### Results for crystals that contain hafnium: minimum optical phonon frequency, maximum zone-centre phonon frequency without LO shift, formation energy and density of states near the Fermi level

In the table I have put together the minimum optical phonon frequency, maximum zone-centre phonon frequency without LO shift, formation energy and density of states near the Fermi level of 9 crystals that contain hafnium. I calculated every value myself in the unnamed code at the PBEsol level.

| crystal | structure | min. optical phonon at Γ (cm⁻¹) | max. phonon at Γ, no LO shift (cm⁻¹) | formation energy (eV/atom) | DOS within 0.2 eV of the Fermi level (states/eV per atom) |
|---|---|---|---|---|---|
| Sc3HfN4 | Pm-3m | 200.7 | 538.07 | −2.10 | 0.144 |
| Hf3VN4 | Pm-3m | 134.2 | 553.73 | −1.66 | 0.452 |
| Hf4TiC2N3 | R3m | 84.2 | 680.31 | −1.54 | 0.249 |
| HfNbV2N4 | P-6m2 | 92.2 | 688.51 | −1.31 | 0.267 |
| ZrHf3Al2C2 | P3m1 | 55.8 | 606.73 | −0.73 | 0.309 |
| HfTi2NiSi4 | Pm | 93.5 | 464.46 | −0.60 | 0.574 |
| HfTiSiGe | Cmm2 | 28.1 | 351.22 | −0.54 | 0.513 |
| ZrHf3 | Pmm2 | 65.6 | 166.40 | 0.00 | 0.832 |
| HfWSi | P3m1 | 110.3 | 428.78 | 0.02 | 0.477 |

As far as I can see, the density of states near the Fermi level tends to be higher where the formation energy is higher, with some exceptions. For HfNbV2N4 and Hf3VN4, the relation is reversed. The formation energy of HfNbV2N4 is higher (−1.31 eV/atom against −1.66 eV/atom), but its density of states near the Fermi level is lower (0.267 states/eV per atom against 0.452 states/eV per atom). The formation energy ranges from −2.10 eV/atom for Sc3HfN4 to 0.02 eV/atom for HfWSi. For the 4 crystals that contain nitrogen, I got a mean formation energy of −1.65 eV/atom, compared with −0.37 eV/atom for all other crystals in the table.